For 16 crystals of three elements, we calculated the band gaps with LDA, using CP2K 2026.2. The results are collected in the table. For the structure relaxation, r2SCAN+rVV10 was used, which is not the method behind the values shown here. The column with the mean atomic mass was not calculated in the simulations but taken from the formula of each crystal.

```
crystal,structure,band gap (eV),mean atomic mass (u)
GaB2N3,Cmcm,2.40,22.2
AlB2N3,Cmcm,3.24,15.1
GaP2N3,Cmcm,0.00,28.9
GaBN2,P3m1,0.00,27.1
GaBN2,Aem2,2.63,27.1
ScBN2,P-62m,0.00,20.9
InB2N3,Cmcm,0.79,29.7
SiSn3C2,P3m1,0.00,68.0
Zn3GeO4,R3m,0.22,41.6
Hg2MoO4,C2/c,1.49,80.2
NiPSe3,R-3,0.34,65.3
In2Ge2O5,P-3m1,0.27,50.5
GaIn2N3,Cmcm,0.18,56.9
Si5Ge2C5,P3m1,0.00,28.8
Ga2Ge2Te5,P-3m1,0.00,102.5
ZnSn3O4,P4mm,1.05,60.7
```

- Look at the series AlB2N3 3.24 eV, GaB2N3 2.40 eV, InB2N3 0.79 eV. One element goes down its group from left to right, and the band gap decreases every time.
- The mean atomic mass does not follow the band gap in any clear way here.
- The 6 crystals that contain boron have a mean band gap of 1.51 eV, the others one of 0.35 eV.